# Calculated maximum zone-centre phonon frequency without LO shift, volume per atom and minimum optical phonon frequency of crystals that contain iridium

Calculations with vdW-DF-cx in SIESTA were made for 9 crystals that contain iridium, and the maximum zone-centre phonon frequency without LO shift, volume per atom and minimum optical phonon frequency obtained from them are listed below.

| crystal | structure | max. phonon at Γ, no LO shift (cm⁻¹) | volume per atom (Å³) | min. optical phonon at Γ (cm⁻¹) |
|---|---|---|---|---|
| IrO2 | rutile | 763.35 | 10.6 | 156.16 |
| TiIrO4 | Cmmm | 776.33 | 10.6 | 12.04 |
| KLuIrO4 | I4mm | 715.56 | 12.9 | -69.21 |
| CuIr | P4/mmm | 250.81 | 13.1 | 164.77 |
| CuIr | WC type | 246.33 | 13.2 | 99.18 |
| MgIr2Si | Heusler | 385.03 | 13.5 | 156.22 |
| RhIr | P4/mmm | 221.45 | 13.9 | 172.76 |
| MgIr2Ge | Heusler | 358.48 | 14.4 | 140.99 |
| InCuAgIr | Pmmm | 214.93 | 15.6 | 107.84 |

The crystals KLuIrO4 and CuIr (P4/mmm) had nearly the same volume per atom, 12.9 Å³ and 13.1 Å³, but clearly different values of the maximum zone-centre phonon frequency without LO shift: 715.56 cm⁻¹ and 250.81 cm⁻¹. As a tendency, the maximum zone-centre phonon frequency without LO shift decreased across the table as the volume per atom increased. One exception was MgIr2Si: its volume per atom was larger than that of CuIr (P4/mmm) (13.5 Å³ against 13.1 Å³), yet its maximum zone-centre phonon frequency without LO shift, 385.03 cm⁻¹, was higher than the 250.81 cm⁻¹ of CuIr (P4/mmm). For the 3 crystals that contain oxygen, the mean volume per atom was 11.4 Å³. For the rest of the table it was 13.9 Å³. The phonon frequencies were listed with imaginary modes given as negative numbers. Any such mode meant that the structure, as built, was not stable.